Calculated formation energy, density, band gap and mean nearest-neighbour distance of crystals of space group Pm that contain oxygen

Each row of the table belongs to one of 15 crystals of space group Pm that contain oxygen and gives formation energy, density, band gap and mean nearest-neighbour distance, calculated with PBE in CP2K 2026.2.

\begin{tabular}{lrrrr}
\hline
crystal & formation energy (eV/atom) & density (g/cm³) & band gap (eV) & mean nearest-neighbour distance (Å) \\
\hline
LaLuY2O6 & -3.437 & 6.79 & 3.869 & 2.2722 \\
BaSrTi2O6 & -3.112 & 5.31 & 2.186 & 2.0584 \\
ZrTi3O8 & -3.082 & 2.80 & 2.806 & 1.8692 \\
HfTi2GeO8 & -2.740 & 3.77 & 2.759 & 1.8525 \\
LaYH2O4 & -2.591 & 4.89 & 3.985 & 1.6528 \\
ZrSi2GeO8 & -2.360 & 4.95 & 1.492 & 1.8580 \\
Li6MoSiO8 & -2.282 & 2.76 & 2.512 & 1.7966 \\
TiSi2SnO8 & -2.280 & 4.92 & 1.530 & 1.8583 \\
ZrNb2Pb3O9 & -2.132 & 8.12 & 0.000 & 2.1728 \\
K2Y2S3O & -2.109 & 3.13 & 2.358 & 2.6594 \\
TaNbVSbO10 & -2.083 & 4.43 & 0.885 & 1.8445 \\
Rb2Y2S3O & -2.066 & 3.71 & 2.300 & 2.6972 \\
WSi2GeO8 & -2.053 & 6.58 & 0.000 & 1.8332 \\
Cs2Y2S3O & -2.028 & 4.20 & 1.986 & 2.7360 \\
MoSnO5 & -1.501 & 5.00 & 0.787 & 1.9013 \\
\hline
\end{tabular}

Replacing one element by the next heavier member of its group, as in K2Y2S3O 2.358 eV, Rb2Y2S3O 2.300 eV, Cs2Y2S3O 1.986 eV, lowers the band gap at every step. As a rule, a larger band gap goes with a lower formation energy in this table.

Cs2Y2S3O runs against this: its band gap is larger than that of ZrNb2Pb3O9 (1.986 eV against 0.000 eV), yet its formation energy, −2.028 eV/atom, is higher than the −2.132 eV/atom of ZrNb2Pb3O9. A mean band gap of 2.900 eV belongs to the 5 crystals that contain yttrium. For the remaining crystals it is 1.496 eV.